**Table of maximum zone-centre phonon frequencies without LO shift for crystals that contain oxygen**

This exercise uses 10 crystals that contain oxygen. Their maximum zone-centre phonon frequencies without LO shift come from calculations with PET-OMAD-S+D3(BJ) in UPET 0.3.1. The mean atomic mass was worked out from the formula. It is not a result of the calculations.

```
crystal         structure  max. phonon at Γ, no LO shift (cm⁻¹)  mean atomic mass (u)
SrZrO3   cubic perovskite                                   581                    45
YAlO3                P3m1                                   718                    33
N2O                  Pnma                                  2336                    15
WSnO5                  Pm                                   882                    55
LiCuO2               C2/m                                   649                    26
CrTeO6                 Pm                                  1053                    34
NiO2                P-3m1                                   642                    30
PbO2                 Pbcn                                   601                    80
FeC5O5               C2/c                                  2095                    18
SiO2               P3_221                                  1119                    20
```

N2O has the highest maximum zone-centre phonon frequency without LO shift in the table, 2336 cm⁻¹. The lowest maximum zone-centre phonon frequency without LO shift belongs to SrZrO3, with 581 cm⁻¹. There is a trend. A higher maximum zone-centre phonon frequency without LO shift tends to go with a lower mean atomic mass. The trend has exceptions. One is WSnO5. Its maximum zone-centre phonon frequency without LO shift is 882 cm⁻¹, above the 642 cm⁻¹ of NiO2. But its mean atomic mass, 55 u, is higher than the 30 u of NiO2.